# Calculated c-axis product of resistivity and mean free path and basal-plane Drude plasma energy of crystals of space group I4/mmm that contain palladium

This section reports calculated c-axis product of resistivity and mean free path and basal-plane Drude plasma energy for 9 crystals of space group I4/mmm that contain palladium. All values were obtained with PBEsol as implemented in VASP 6.6.1.

| crystal | c-axis product of resistivity and mean free path (×10⁻¹⁶ Ω m²) | basal-plane Drude plasma energy (eV) |
|---|---|---|
| VPd3 | 13.9 | 4.291 |
| Ag3Pd | 9.3 | 7.141 |
| CaPd2As2 | 10.3 | 4.380 |
| BaPd2As2 | 11.1 | 4.261 |
| Pd3Mo | 20.0 | 5.369 |
| YPd2B2C | 9.7 | 4.927 |
| InCuPd2 | 7.5 | 5.999 |
| SrPd2As2 | 11.1 | 4.360 |
| AuPd3 | 7.6 | 5.527 |

No crystal in the table exceeds the c-axis product of resistivity and mean free path of Pd3Mo, which is 20.0 ×10⁻¹⁶ Ω m², and none falls below that of InCuPd2, which is 7.5 ×10⁻¹⁶ Ω m². There is a general tendency for the c-axis product of resistivity and mean free path to be smaller in crystals with a higher basal-plane Drude plasma energy. The tendency does not hold for Pd3Mo and BaPd2As2: with 5.369 eV the basal-plane Drude plasma energy of Pd3Mo is higher than the 4.261 eV of BaPd2As2, while the c-axis product of resistivity and mean free path of Pd3Mo, 20.0 ×10⁻¹⁶ Ω m², is larger than that of BaPd2As2, 11.1 ×10⁻¹⁶ Ω m².